The table below lists the formation energy, minimum optical phonon frequency, mean nearest-neighbour distance and Young's modulus of 10 crystals of space group C2/c that contain oxygen, all of which I calculated with PBEsol in the unnamed code.

| crystal | formation energy (eV/atom) | min. optical phonon at Γ (cm⁻¹) | mean nearest-neighbour distance (Å) | Young's modulus (GPa) |
|---|---|---|---|---|
| YNbO4 | -3.25 | 134 | 1.951 | 176.8 |
| LaNbO4 | -3.21 | 111 | 1.973 | 140.8 |
| CaCdSi2O6 | -2.62 | 75 | 1.747 | 103.8 |
| Ca2In2O5 | -2.11 | -178 | 2.146 | 127.3 |
| YBiO4 | -2.09 | 99 | 2.099 | 154.5 |
| LuBiO4 | -2.05 | 86 | 2.093 | 152.4 |
| LaBiO4 | -2.04 | 92 | 2.129 | 138.1 |
| SrCoGe2O6 | -1.81 | 74 | 1.856 | 113.7 |
| SbO2 | -1.41 | 82 | 2.006 | 154.4 |
| Ag2AsO3F | -0.88 | 21 | 1.884 | 23.9 |

Of the crystals listed, YNbO4 has the highest Young's modulus, 176.8 GPa, and Ag2AsO3F the lowest, 23.9 GPa. On the whole, the Young's modulus is higher where the minimum optical phonon frequency is higher. The Young's modulus of LaNbO4 is lower than that of SbO2 (140.8 GPa against 154.4 GPa), even though LaNbO4 has the higher minimum optical phonon frequency (111 cm⁻¹ against 82 cm⁻¹).

Imaginary frequencies are written here with a minus sign. When the table contains one, the structure is not stable in the form shown.